The table gives calculated values for 12 crystals of three elements. It shows the refractive index, static permittivity and effective hole mass. We used PBEsol in VASP 6.6.1 for all of them.

| crystal | structure | long-wavelength refractive index | static relative permittivity | hole mass (mₑ) |
|---|---|---|---|---|
| TaAlO4 | I4_1md | 2.2 | 30 | 1.814 |
| TaRuP | half-Heusler | 4.4 | 30 | 0.625 |
| Li4AsH | I4_1/a | 2.7 | 27 | 0.978 |
| RbScSe2 | R-3m | 2.6 | 15 | 0.363 |
| Ta2CdO6 | C2/m | 2.1 | 15 | 1.143 |
| SiGeO4 | Pmn2_1 | 2.0 | 12 | 1.271 |
| Sc3Ga5N8 | I-4m2 | 2.6 | 12 | 1.511 |
| Mg5ZnO6 | C2/m | 1.9 | 12 | 1.652 |
| GaAlP2 | P3m1 | 3.1 | 12 | 0.318 |
| MgV2O6 | C2/m | 2.0 | 12 | 3.436 |
| Al4As3P | Cm | 3.0 | 11 | 0.314 |
| ZrSiO4 | Pmc2_1 | 1.7 | 8 | 3.261 |

In the table, the effective hole mass ranges from 0.314 mₑ for Al4As3P to 3.436 mₑ for MgV2O6. So MgV2O6 has the largest effective hole mass and Al4As3P the smallest effective hole mass. In most cases, a larger effective hole mass goes with a lower refractive index. There may be exceptions. An exception is TaAlO4. Its effective hole mass is larger than that of SiGeO4, at 1.814 mₑ against 1.271 mₑ. Its refractive index is higher, though, at 2.2 against 2.0. Of the crystals in the table, 6 contain oxygen. On average, their effective hole mass is 2.096 mₑ. For the remaining ones it is 0.685 mₑ.